Crystals that contain indium: Poisson's ratio and longitudinal speed of sound

We calculate the Poisson's ratio and longitudinal speed of sound of 14 crystals that contain indium with SevenNet-l3i5, running SevenNet, and collect the results in this table.

\begin{tabular}{lrr}
\hline
crystal & Poisson's ratio & longitudinal speed of sound (km/s) \\
\hline
Na3InO2 (Pmmm) & 0.2340 & 4.13 \\
InP (wurtzite) & 0.2545 & 4.85 \\
Sc2InN3 (I4/mmm) & 0.2557 & 7.62 \\
Ga4In2As5P (Cm) & 0.2762 & 4.37 \\
Ga4In2SbAs4P (Pm) & 0.2799 & 4.18 \\
GaInSe2 (P2/m) & 0.2968 & 3.46 \\
GaInO3 (P6\_3/mmc) & 0.3143 & 6.35 \\
ScInSi2O7 (C2) & 0.3164 & 7.64 \\
Y4InCu3 (Im-3m) & 0.3368 & 4.10 \\
Y2InCu (P4/mmm) & 0.3461 & 3.95 \\
GaInAsN (Pm) & 0.3496 & 4.07 \\
GaIn3As2N2 (Pm) & 0.3706 & 3.83 \\
Hf2In2O7 (C2/m) & 0.3764 & 4.63 \\
Nb6InSn (P-4m2) & 0.3805 & 4.96 \\
\hline
\end{tabular}

ScInSi2O7 has the highest longitudinal speed of sound in the table, at 7.64 km/s, and GaInSe2 has the lowest, at 3.46 km/s. Knowing the longitudinal speed of sound of a crystal here tells little about its Poisson's ratio. The longitudinal speed of sound hardly separates Na3InO2 (4.13 km/s) from Y4InCu3 (4.10 km/s), yet their Poisson's ratios differ clearly, at 0.2340 and 0.3368. These results describe crystals that may or may not be made in practice, and some of them exist only on paper.